The table below collects the calculated band gaps of 9 crystals that contain selenium, obtained with LDA in Elk 10.4.9. The crystal structures had been relaxed with PBE before these calculations. The mean atomic mass is given by the chemical formula alone and was not calculated.

```
crystal     structure  band gap (eV)  mean atomic mass (u)
MgSe        rock salt            1.6                    52
MgZnSe2        P4/mmm            0.0                    62
ZnHgTeSe          R3m            0.0                   118
MgCdSe2          P3m1            1.0                    74
Zn4TeSe3        P-43m            0.7                    78
BaMgSe2          R-3m            1.7                    80
NaTiCu3Se4      P-43m            1.2                    64
ZnSe        rock salt            0.0                    72
Y4P2Se3         P-43m            0.2                    73
```

Although MgCdSe2 and Y4P2Se3 are almost alike in mean atomic mass, at 74 u and 73 u, their band gaps of 1.0 eV and 0.2 eV are clearly apart. Here the mean atomic mass and the band gap appear to vary independently of each other. On average, the band gap is 0.2 eV for the 4 crystals that contain zinc, against 1.1 eV for the rest.